For 6 crystals of four elements, the effective electron mass, effective hole mass and band gap given below were calculated with RPBE using GPAW. Before these calculations, the crystal structures had been relaxed with PBEsol.

\begin{tabular}{lrrrr}
\hline
crystal & structure & electron mass (mₑ) & hole mass (mₑ) & band gap (eV) \\
\hline
LuYSi2O7 & C2 & 0.52 & 2.738 & 5.2 \\
AlGa3In4P8 & P3m1 & 0.13 & 0.275 & 1.0 \\
Al3GaIn4P8 & P3m1 & 0.20 & 0.318 & 1.5 \\
ZnBeTeSe & P3m1 & 0.22 & 0.309 & 1.3 \\
Si2As3PO14 & P1 & 0.50 & 2.439 & 2.7 \\
ScAl2GaO6 & R3 & 0.47 & 1.696 & 4.9 \\
\hline
\end{tabular}

The band gap and the effective hole mass tend to rise together: a larger band gap usually means a larger effective hole mass. The tendency does not hold for ScAl2GaO6 and Si2As3PO14. Although ScAl2GaO6 has the larger band gap, 4.9 eV compared with 2.7 eV, its effective hole mass of 1.696 mₑ is smaller than the 2.439 mₑ of Si2As3PO14. Averaged over the 3 crystals that contain oxygen, the band gap is 4.3 eV. For the remaining crystals the mean is 1.3 eV.